Computed minimum direct gaps for crystals of three elements

Using HSE06@PBE in GPAW, we calculated the minimum direct gaps of 10 crystals of three elements, and the results are listed below. Before these calculations, the crystal structures were relaxed with r2SCAN. The column for mean atomic mass is taken from the formula of each crystal, not from the calculations.

```
crystal   structure  minimum direct gap (eV)  mean atomic mass (u)
Na5LiC6        Imm2                    4.701                 16.16
SiCO4         P-6m2                    7.437                 17.35
MgZnO2         P3m1                    3.599                 30.42
Y2Si2O7        C2/m                    6.644                 31.45
GeSnO4        P-6m2                    4.026                 42.56
BaClF        P4/nmm                    6.869                 63.93
MgZn2Se3       Imm2                    2.675                 65.33
SrMgSe2      P4/mmm                    1.760                 67.47
Mg5HgTe6         Cm                    2.373                 90.64
KHgSe          C2/m                    1.380                106.22
```

There is a general tendency for the minimum direct gap to be smaller in crystals whose mean atomic mass is higher. Counterexample: BaClF, mean atomic mass 63.93 u, minimum direct gap 6.869 eV, against MgZnO2, mean atomic mass 30.42 u, minimum direct gap 3.599 eV. The mean atomic mass is higher for BaClF, the minimum direct gap larger.

At the top end of the minimum direct gap range sits SiCO4 with 7.437 eV, and at the bottom end sits KHgSe with 1.380 eV. Of the crystals listed, 3 contain selenium. Their mean minimum direct gap is 1.938 eV, while the others have a mean of 5.093 eV.